Computed net spin moments per atom for crystals that contain aluminium

The net spin moments per atom of the 9 crystals that contain aluminium in the following table are calculated values, obtained with r2SCAN+rVV10 as implemented in VASP. The crystal structures used here had been relaxed beforehand with PBE. The mean atomic mass is fixed by the formula of each crystal and is therefore not a calculated quantity.

```
crystal            structure  mean atomic mass (u)  net moment per atom (μB)
YTiAl2O6              P4/mmm                    29                       0.1
AlFe3O6                   R3                    29                       0.5
GdAlO3                  R-3c                    46                       1.4
GdYAl2O6                 R32                    40                       0.7
Mn2AlCo                F-43m                    49                       2.0
Al2FeCo3               P-3m1                    48                       0.9
NdAlO3      cubic perovskite                    44                       0.6
Al5CoNi3Ru              Amm2                    47                       0.2
TiAlO3                   R3c                    25                       0.2
```

In general, a higher mean atomic mass goes along with a larger net spin moment per atom in this set. This is not without exceptions. Al5CoNi3Ru, whose mean atomic mass of 47 u is higher than that of GdYAl2O6 (40 u), has a net spin moment per atom of 0.2 μB, which is smaller than the 0.7 μB of GdYAl2O6. Of all the crystals in the table, Mn2AlCo shows the largest net spin moment per atom (2.0 μB) and YTiAl2O6 the smallest (0.1 μB).